The table holds calculated maximum zone-centre phonon frequency without LO shift, Debye temperature, longitudinal speed of sound and elastic constant C33. It covers 11 crystals of space group R-3m. The calculations used MACE-MPA-0 in MACE.

| crystal | max. phonon at Γ, no LO shift (cm⁻¹) | elastic Debye temperature (K) | longitudinal speed of sound (km/s) | C33 (GPa) |
|---|---|---|---|---|
| LuYHg6 | 113.4 | 107 | 2.336 | 85 |
| Ge3Sn3As8 | 190.0 | 159 | 3.498 | 74 |
| Fe3Mo3Sn2 | 240.0 | 233 | 4.769 | 289 |
| Nb2NiRuSi2 | 255.4 | 323 | 5.164 | 204 |
| NbSn3S8 | 315.7 | 266 | 4.104 | 81 |
| NbV4N5 | 460.2 | 613 | 7.728 | 381 |
| ZrCrN2 | 461.4 | 595 | 7.242 | 332 |
| Zr2Hf3N5 | 476.3 | 501 | 6.306 | 393 |
| CsLi6BiO6 | 551.2 | 490 | 5.743 | 185 |
| Zr2Hf2SnO10 | 605.0 | 509 | 6.731 | 295 |
| Hf3NbC4 | 695.3 | 594 | 6.966 | 550 |

Of all entries, Hf3NbC4 has the highest elastic constant C33: 550 GPa. At the other end is Ge3Sn3As8, with 74 GPa. In most cases a higher elastic constant C33 goes with a higher longitudinal speed of sound. This is a tendency, not a law. An exception: Fe3Mo3Sn2 has a higher elastic constant C33 than CsLi6BiO6 (289 GPa against 185 GPa). Its longitudinal speed of sound is lower all the same (4.769 km/s against 5.743 km/s). For the 3 crystals that contain hafnium, the elastic constant C33 averages 413 GPa. The remaining crystals average 204 GPa.